In the table I have put together the density and volume per atom of 14 crystals that contain oxygen. I calculated every value myself in GPAW at the PBEsol+D3 level.

| crystal | structure | density (g/cm³) | volume per atom (Å³) |
|---|---|---|---|
| MgO2 | R-3m | 3.14 | 9.93 |
| KAlO3 | cubic perovskite | 3.45 | 10.98 |
| CaO | rock salt | 3.48 | 13.36 |
| TiO | Pm-3m | 4.89 | 10.84 |
| Ti2O | CdI2 type | 5.29 | 11.68 |
| TiO | WC type | 5.68 | 9.34 |
| BaTiO3 | Amm2 | 6.13 | 12.64 |
| BaTiO3 | P4mm | 6.15 | 12.60 |
| CdO2 | CdI2 type | 6.99 | 11.43 |
| PbZrO3 | cubic perovskite | 8.20 | 14.03 |
| BaPbO3 | cubic perovskite | 8.42 | 15.49 |
| BaTaO3 | cubic perovskite | 9.06 | 13.43 |
| PbO | P4/nmm | 9.80 | 18.90 |
| HfPbO3 | cubic perovskite | 10.36 | 13.90 |

I found the highest density for HfPbO3, at 10.36 g/cm³, while the lowest belongs to MgO2, at 3.14 g/cm³. As far as I can see, the volume per atom tends to be larger where the density is higher, with some exceptions.

I noticed at least one case that does not fit. With 6.99 g/cm³, the density of CdO2 is higher than the 3.48 g/cm³ of CaO, but the volume per atom of CdO2 is smaller, at 11.43 Å³ against 13.36 Å³. The density follows from the mean atomic mass and the volume per atom: mass in u divided by volume in Å³, times 1.6605, gives the density in g/cm³. The mean density is 9.20 g/cm³ among the 4 crystals that contain lead and 5.43 g/cm³ among those that do not.